## Antimony-doped crystals and their calculated distance to the site's neighbours, gap between filled and empty levels, maximum atomic spin moment and change in volume per atom

The table below gives the distance to the site's neighbours, gap between filled and empty levels, maximum atomic spin moment and change in volume per atom of 7 antimony-doped crystals. I calculated all values with r2SCAN+rVV10 in the unnamed code.

```
crystal    crystal structure                      defect  mean distance to neighbours (Å)  gap between filled and empty levels (eV)  max. spin moment of an atom (μB)  change in volume (%)
Ag3SeNO3                 R3c  Sb-doped, cell of 32 atoms                             1.92                                       0.0                             0.098                  0.58
PbTiO3                  P4mm  Sb-doped, cell of 40 atoms                             1.96                                       0.0                             0.123                 -1.03
SiO2                   I-42d  Sb-doped, cell of 48 atoms                             1.98                                       0.8                             0.156                  2.50
Mg2SiO4                P-3m1  Sb-doped, cell of 42 atoms                             1.99                                       0.7                             0.246                  3.03
Cd5HgSe5S                 R3  Sb-doped, cell of 48 atoms                             2.79                                       0.3                             0.306                  0.86
ZnS                   P6_3mc  Sb-doped, cell of 36 atoms                             2.75                                       0.9                             0.347                  3.05
BiFeO3                   R3c  Sb-doped, cell of 40 atoms                             1.99                                       0.0                             3.882                  2.24
```

Where one crystal has a larger change in volume per atom than another, its gap between filled and empty levels is in most cases larger too. Compared with Sb-doped SiO2, Sb-doped Mg2SiO4 has a larger change in volume per atom, 3.03 % against 2.50 %. Its gap between filled and empty levels, however, is smaller: 0.7 eV for Sb-doped Mg2SiO4 and 0.8 eV for Sb-doped SiO2.